### Calculated electron affinity, ionisation energy and minimum direct gap of films with (010) faces

The electron affinity, ionisation energy and minimum direct gap given here for 10 films with (010) faces are results of HSEsol calculations run in VASP 6.6.1. All crystal structures had previously been relaxed using PBE.

\begin{tabular}{lrrrrr}
\hline
crystal & crystal structure & film & electron affinity (eV) & ionisation energy (eV) & minimum direct gap (eV) \\
\hline
SiGeO4(010) & Cmmm & 9.3 Å & 5.38 & 8.850 & 3.49 \\
AgBiS(010) & Pnma & 6.6 Å & 4.23 & 5.300 & 1.27 \\
BiSeI(010) & Pnma & 4.2 Å & 3.86 & 6.615 & 2.79 \\
ZnHg2Te3(010) & Imm2 & 13.8 Å & 4.41 & 5.533 & 1.13 \\
TiO2(010) & Pbca & 13.9 Å & 5.21 & 8.864 & 3.66 \\
BiSb(010) & P2\_1/m & 6.7 Å & 4.36 & 4.810 & 0.85 \\
Li2ScBiS4(010) & C2/m & 9.5 Å & 3.83 & 5.641 & 2.05 \\
Li4SiGeS6(010) & Cm & 11.8 Å & 3.28 & 6.748 & 3.57 \\
KYC4(010) & C2/m & 9.7 Å & 2.77 & 6.320 & 3.56 \\
Al2InAs3(010) & Imm2 & 18.7 Å & 4.13 & 5.590 & 1.81 \\
\hline
\end{tabular}

The values of minimum direct gap span from 3.66 eV for TiO2(010) down to 0.85 eV for BiSb(010). Most crystals with a higher ionisation energy also show a larger minimum direct gap. SiGeO4(010) has a higher ionisation energy than Li4SiGeS6(010), 8.850 eV against 6.748 eV. Its minimum direct gap is nevertheless smaller, 3.49 eV against 3.57 eV. For the 4 crystals that contain bismuth, the mean minimum direct gap is 1.74 eV, against 2.87 eV for the rest.